## Density of states near the Fermi level and defect formation energy for a set of point defects in crystals that contain niobium

The table lists 11 point defects in crystals that contain niobium with their density of states near the Fermi level and defect formation energy. All values were calculated with PBE in GPAW 26.7.0.

| crystal | crystal structure | defect | DOS within 0.4 eV of the Fermi level (states/eV per atom) | defect formation energy (eV) |
|---|---|---|---|---|
| HfNbCN | P4/mmm | Nb-on-Hf antisite, cell of 32 atoms | 0.36 | 1.1 |
| NbWSi4 | C2/m | W-on-Nb antisite, cell of 36 atoms | 0.26 | 0.4 |
| TiNbAlC | P-3m1 | C interstitial, cell of 33 atoms | 0.39 | 1.1 |
| NbGe3 | Pm-3n | Ge-on-Nb antisite, cell of 32 atoms | 0.81 | 0.4 |
| NbAlCo2 | P4/mmm | Al-on-Co antisite, cell of 32 atoms | 0.72 | 0.4 |
| NbH2 | fluorite | Nb vacancy, cell of 23 atoms | 0.39 | 1.7 |
| TaNbAl6 | C2/m | Nb-on-Al antisite (next to 8 Al, 1 Nb and 3 Ta), cell of 24 atoms | 0.33 | 1.6 |
| NbWCN | Pmm2 | W vacancy, cell of 31 atoms | 0.28 | 3.8 |
| NbAl10W | P312 | Nb-on-Al antisite (site 1 of 5), cell of 36 atoms | 0.25 | -0.8 |
| NbSi5C6 | P3m1 | C vacancy (site 2 of 6), cell of 47 atoms | 0.23 | 3.1 |
| Nb4CoP | P4/mcc | Nb vacancy, cell of 23 atoms | 0.94 | 3.0 |

Knowing the density of states near the Fermi level of a crystal here does not tell us much about its defect formation energy. Group the crystals that contain tungsten. There are 3 of them, with a mean density of states near the Fermi level of 0.26 states/eV per atom. The others average 0.52 states/eV per atom. The Nb vacancy in Nb4CoP has the highest density of states near the Fermi level in the table, 0.94 states/eV per atom. The C vacancy in NbSi5C6 has the lowest, 0.23 states/eV per atom. All defects here carry no charge. The energies assume that atoms are exchanged with the pure elements.